Below are PET-OMat-S results for 8 films with (110) faces. The calculations were run in UPET 0.3.1 and give the mean nearest-neighbour distance and surface energy of each crystal.

| crystal | crystal structure | film | mean nearest-neighbour distance (Å) | surface energy (J/m²) |
|---|---|---|---|---|
| CrMo2(110) | I4/mmm | 8.7 Å | 2.520 | 2.76 |
| Mo(110) | bcc | 4.5 Å | 2.561 | 2.65 |
| Ti(110) | fcc | 11.5 Å | 2.811 | 1.77 |
| ZrSi2(110) | Cmcm | 7.1 Å | 2.539 | 1.71 |
| BaLi4N2(110) | I4_1/amd | 4.1 Å | 1.975 | 1.00 |
| ScInN2(110) | P4/mmm | 11.5 Å | 2.256 | 0.87 |
| MgAu(110) | CsCl type | 4.6 Å | 2.825 | 0.78 |
| InP(110) | rock salt | 5.8 Å | 2.712 | 0.60 |

Of all crystals listed, CrMo2(110) has the highest surface energy (2.76 J/m²). InP(110) has the lowest surface energy (0.60 J/m²). Surface energy and mean nearest-neighbour distance show no clear relation in this table.